This table records the work function and surface energy obtained for 12 films that contain hafnium. All values were calculated with LDA in GPAW.

```
crystal        crystal structure    film  work function (eV)  surface energy (J/m²)
HfGe2(001)                  Cmcm   9.3 Å               4.468                    1.5
HfTi2N2O(110)               I4mm   6.5 Å               2.687                    1.6
CaHfSi2(010)                Amm2   8.0 Å               3.844                    1.8
ZrHfC2(110)               P4/mmm   4.6 Å               3.278                    2.1
HfTiSi2(010)              P2_1/m   5.5 Å               4.200                    2.2
Hf2Ti7(010)                 Amm2   6.8 Å               4.533                    2.4
Hf2Ta3(110)                 C2/m   8.8 Å               4.250                    2.6
HfSi(001)                   Pnma   5.2 Å               4.377                    2.7
Hf2CN(10-10)               P-3m1  10.9 Å               3.615                    3.0
HfTaN2(11-20)              P-6m2   7.5 Å               4.344                    3.0
ZrHfN2(11-20)              P-6m2   7.8 Å               4.049                    3.1
HfC(110)               rock salt   6.5 Å               3.615                    4.0
```

The calculated surface energy was highest for HfC(110) (4.0 J/m²) and lowest for HfGe2(001) (1.5 J/m²). The work function showed no clear dependence on surface energy across the table. The 3 crystals that contain carbon had a mean surface energy of 3.0 J/m², the others one of 2.3 J/m².